For 7 crystals that contain aluminium, the effective electron mass, density and band gap were computed at the r2SCAN level with VASP. The values are given in the table.

| crystal | structure | electron mass (mₑ) | density (g/cm³) | band gap (eV) |
|---|---|---|---|---|
| LuAlO3 | R3c | 0.414 | 8.313 | 6.048 |
| Li4Al3GaO8 | P1 | 0.482 | 3.113 | 5.293 |
| Al2GaIn2N5 | I-4m2 | 0.187 | 5.613 | 1.369 |
| Al5InSbAs3P2 | Cm | 0.331 | 3.816 | 1.141 |
| AlCuF4 | P-43m | 0.561 | 3.402 | 0.868 |
| AlInSbP | Cm | 0.252 | 4.497 | 0.795 |
| AlInB2P4 | Amm2 | 0.505 | 3.547 | 0.661 |

The data showed a general tendency for the density to be lower where the effective electron mass was larger. Against this tendency, the effective electron mass of LuAlO3 (0.414 mₑ) exceeded that of AlInSbP (0.252 mₑ), while the density of LuAlO3, at 8.313 g/cm³, was higher than that of AlInSbP, at 4.497 g/cm³. Of the crystals listed, LuAlO3 had the highest density (8.313 g/cm³) and Li4Al3GaO8 the lowest (3.113 g/cm³).